**Values of elastic constant C11 and formation energy for crystals that contain gallium**

For 14 crystals that contain gallium, the table gives the elastic constant C11 and formation energy as calculated with PBE in the unnamed plane-wave code.

| crystal | structure | C11 (GPa) | formation energy (eV/atom) |
|---|---|---|---|
| GaIn4Bi5 | I-4m2 | 50.3 | 0.016 |
| GaInSb2 | R3m | 71.8 | -0.122 |
| Al5GaSb6 | P31m | 90.5 | -0.163 |
| Ga4SbAs2P | P-42m | 94.8 | -0.285 |
| BaCaGa4P4 | P-3m1 | 117.6 | -0.663 |
| Y3GaN4 | P-43m | 141.1 | -1.063 |
| AlGa2AsP2 | P3m1 | 143.4 | -0.464 |
| Sc3GaN4 | P-43m | 178.2 | -1.248 |
| AlGaIn5N7 | R3m | 224.1 | -0.085 |
| AlGaO3 | cubic perovskite | 249.7 | -1.521 |
| Lu2AlGaO6 | R3 | 314.8 | -2.897 |
| Ga3InO6 | R3 | 318.6 | -1.705 |
| YSc3GaN5 | R3m | 353.5 | -1.414 |
| ScGaN2 | R-3m | 398.2 | -0.901 |

A higher elastic constant C11 mostly goes with a lower formation energy. An exception is AlGaIn5N7: its elastic constant C11 is higher than that of BaCaGa4P4 (224.1 GPa against 117.6 GPa), yet its formation energy is higher (-0.085 eV/atom against -0.663 eV/atom). The mean formation energy is -2.041 eV/atom for the 3 crystals that contain oxygen and -0.581 eV/atom for all others.